Crystals that contain hafnium: band gaps

Calculations with rev-vdW-DF2 in CP2K gave the band gaps of 7 crystals that contain hafnium, which are listed here. Structural relaxation preceded these calculations and was carried out with rVV10. Unlike the other columns, the mean atomic mass follows directly from the formula.

```
crystal           band gap (eV)  mean atomic mass (u)
Hf2Si4C5 (R-3m)            0.00                  48.1
Hf3MoS8 (P-3m1)            0.00                  74.0
HfWTe2S2 (P3m1)            0.00                 113.6
Hf3TiS8 (P-3m1)            0.45                  70.0
Hf3Se2S4 (P-3m1)           0.70                  91.3
ZrHf3S8 (P-3m1)            0.87                  73.6
Hf3SnS8 (P-3m1)            0.93                  75.9
```

The mean atomic mass of Hf3MoS8 (74.0 u) is close to that of ZrHf3S8 (73.6 u), whereas the band gap differs markedly, at 0.00 eV and 0.87 eV. Within this set, the band gap does not follow the mean atomic mass in any clear way.